### A table of crystals of space group C2 with their maximum atomic spin moment and lattice parameter c

Let us work through a set of 7 crystals of space group C2. Their maximum atomic spin moment and lattice parameter c were calculated with Quantum ESPRESSO at the PBE level and are listed below. As always with such calculations, they do not show whether all of these crystals can be made, and some have only been studied on paper.

| crystal | max. spin moment of an atom (μB) | c (Å) |
|---|---|---|
| V2AuRuO7 | 0.6 | 5.0306 |
| V3Al3Bi2Sb | 0.7 | 7.1749 |
| K4IrRuO6 | 0.7 | 6.3048 |
| Na4IrRuO6 | 1.2 | 5.6654 |
| Li4IrRuO6 | 1.3 | 5.1819 |
| AlFeN2O8 | 3.6 | 6.7168 |
| V2FeAuO7 | 3.7 | 5.0879 |

There is no obvious tendency linking maximum atomic spin moment and lattice parameter c among these crystals. If we pick out the 4 crystals that contain ruthenium, their mean maximum atomic spin moment is 0.9 μB, compared with 2.7 μB for the remaining ones.